Computed maximum atomic spin moment, work function and density of states near the Fermi level for films with (100) faces

We tabulate the maximum atomic spin moment, work function and density of states near the Fermi level for 14 films with (100) faces. Every entry was calculated. The method is LDA, and the program is VASP. The geometry of each crystal was first relaxed with PBEsol.

```
crystal,crystal structure,film,max. spin moment of an atom (μB),work function (eV),DOS within 0.2 eV of the Fermi level (states/eV per atom)
LaMnAs(100),P4/nmm,10.0 Å,2.193,2.925,0.99
CaMnSi(100),P4/nmm,3.9 Å,2.683,3.029,0.94
LaCeMg4Zn4(100),–,"9 Å, Ce at the surface",0.941,3.610,1.81
KMnCoAs2(100),I-4m2,7.6 Å,2.997,3.977,0.47
MnCoSi(100),Pnma,5.6 Å,3.184,4.328,0.83
MnFeNi2(100),I-4m2,3.5 Å,3.713,4.561,1.38
Mn2SiGe(100),P2_1,13.7 Å,2.600,4.582,0.76
FeNi(100),P4/nmm,7.3 Å,2.727,4.666,1.32
Fe2TeSe(100),Pmmn,3.9 Å,1.004,4.714,1.02
AlCoPt(100),I4mm,4.1 Å,1.715,4.761,1.13
Mn2FeSn(100),Ama2,4.2 Å,3.062,4.771,1.30
MnGaNi2(100),I4/mmm,7.5 Å,3.688,4.798,0.78
FeNi3(100),I4/mmm,7.0 Å,2.892,5.063,1.21
VPt3(100),I4/mmm,5.8 Å,1.388,5.322,1.26
```

The maximum atomic spin moment and the density of states near the Fermi level seem unrelated in this set.